## Results for point defects in crystals that contain magnesium: calculated defect formation energy, maximum atomic spin moment and maximum gap near the Fermi level

This table reports calculated defect formation energy, maximum atomic spin moment and maximum gap near the Fermi level for 10 point defects in crystals that contain magnesium. All values come from PBEsol calculations performed in GPAW 26.7.0.

| crystal | crystal structure | defect | defect formation energy (eV) | max. spin moment of an atom (μB) | max. gap near the Fermi level (eV) |
|---|---|---|---|---|---|
| MgTi2CdO6 | R3 | Cd-on-Ti antisite (site 1 of 2), cell of 40 atoms | 9.9 | 0.20 | 2.70 |
| MgSc2O4 | spinel | Mg vacancy, cell of 27 atoms | 9.1 | 0.23 | 3.54 |
| Mg2GeO4 | Imma | Mg vacancy (site 1 of 3), cell of 27 atoms | 9.0 | 0.18 | 3.26 |
| MgZnSn2O6 | R3 | Zn vacancy, cell of 39 atoms | 6.4 | 0.15 | 2.14 |
| Mg3ZnF8 | Immm | F vacancy (site 2 of 3), cell of 35 atoms | 6.0 | 0.27 | 3.31 |
| Mg2ZnO3 | P-3m1 | Zn vacancy, +3% biaxial strain in the (0001) plane, cell of 23 atoms | 5.4 | 0.13 | 3.09 |
| Li6MgCl8 | Fm-3m | Cl vacancy (6-fold site), cell of 29 atoms | 4.6 | 0.02 | 3.74 |
| MgZn2O3 | C2/m | Zn vacancy (site 2 of 2), cell of 23 atoms | 4.3 | 0.12 | 1.91 |
| Mg2SiGeO6 | R3 | Mg-on-Ge antisite, cell of 40 atoms | 2.9 | 0.11 | 4.57 |
| Sr2MgH6 | P-3m1 | H vacancy, cell of 26 atoms | 1.3 | 0.04 | 1.43 |

The largest maximum atomic spin moment in the table belongs to the F vacancy in Mg3ZnF8, with 0.27 μB. At the other end of the range lies the Cl vacancy in Li6MgCl8, with 0.02 μB. The data suggest a general tendency: where the maximum atomic spin moment is larger, the defect formation energy is usually higher too. One departure from the trend concerns the F vacancy in Mg3ZnF8 and the Cd-on-Ti antisite in MgTi2CdO6. With 0.27 μB against 0.20 μB, the F vacancy in Mg3ZnF8 has the larger maximum atomic spin moment, but its defect formation energy (6.0 eV) is lower than that of the Cd-on-Ti antisite in MgTi2CdO6 (9.9 eV). The tendency is also not borne out by the Mg-on-Ge antisite in Mg2SiGeO6 and the Cl vacancy in Li6MgCl8. In this case the crystal with the larger maximum atomic spin moment, the Mg-on-Ge antisite in Mg2SiGeO6 at 0.11 μB versus 0.02 μB, has the lower defect formation energy, 2.9 eV against 4.6 eV.